**Band gap and formation energy for a set of crystals of space group Amm2 that contain selenium**

The table lists the band gap and formation energy of 8 crystals of space group Amm2 that contain selenium, calculated with PBEsol in GPAW. No calculation is needed for the mean atomic mass, which follows from the composition given by the formula.

| crystal | band gap (eV) | formation energy (eV/atom) | mean atomic mass (u) |
|---|---|---|---|
| Ba2Zr2Te3Se3 | 0.000 | −1.40 | 107.7 |
| Zn3CdTe2SeS | 0.708 | −0.51 | 84.3 |
| GaInCd4Ag2Se8 | 0.186 | −0.47 | 92.6 |
| Zn4SeS3 | 1.675 | −0.78 | 54.6 |
| GeSnTeSe | 0.000 | −0.24 | 99.5 |
| MgHg3Se2S2 | 0.000 | −0.49 | 106.0 |
| HgSn3Te3Se | 0.000 | −0.25 | 127.3 |
| Zn4TeSe3 | 0.744 | −0.58 | 78.3 |

Mean atomic mass and band gap are negatively correlated in this set: crystals whose mean atomic mass is higher mostly have a smaller band gap. For the crystals that contain zinc, 3 in number, the band gap averages 1.042 eV. The others average 0.037 eV.